**Substitution energy, change in volume per atom and distance to the site's neighbours for a set of arsenic-doped crystals**

This table lists the substitution energy, change in volume per atom and distance to the site's neighbours of 8 arsenic-doped crystals, which I calculated with LDA in the unnamed code.

| crystal | crystal structure | defect | substitution energy (eV) | change in volume (%) | mean distance to neighbours (Å) |
|---|---|---|---|---|---|
| Cs2RbTaO8 | I-42m | As-doped, cell of 24 atoms | 2.611 | 5.9 | 1.835 |
| SiC | P6_3mc | As-doped, cell of 32 atoms | 3.460 | 0.9 | 1.924 |
| BaPtP | P2_13 | As-doped, cell of 48 atoms | 0.391 | 0.6 | 2.455 |
| HgSe | R3m | As-doped, −1.2% biaxial strain in the (111) plane, cell of 32 atoms | 0.957 | -0.4 | 2.522 |
| ZrGeO4 | F222 | As-doped, +1.5% biaxial strain in the (110) plane, cell of 30 atoms | 7.375 | 5.3 | 2.560 |
| Si3Ge4Sn | P3m1 | As-doped, cell of 32 atoms | 0.045 | 0.2 | 2.560 |
| PdPtSi2 | Pmc2_1 | As-doped, cell of 32 atoms | 0.989 | 1.0 | 2.636 |
| WSiGe | Cmmm | As-doped, cell of 36 atoms | 0.958 | 0.7 | 2.685 |

Of all the crystals here, As-doped ZrGeO4 has the highest substitution energy (7.375 eV) and As-doped Si3Ge4Sn the lowest substitution energy (0.045 eV). I see a tendency for crystals with a larger change in volume per atom to have a higher substitution energy too, with some exceptions. This does not hold for As-doped Cs2RbTaO8 and As-doped SiC: As-doped Cs2RbTaO8 has the larger change in volume per atom of the two, 5.9 % against 0.9 %, and still the lower substitution energy, 2.611 eV against 3.460 eV. All defects I list are neutral. Their energies assume that atoms are exchanged with the pure elements.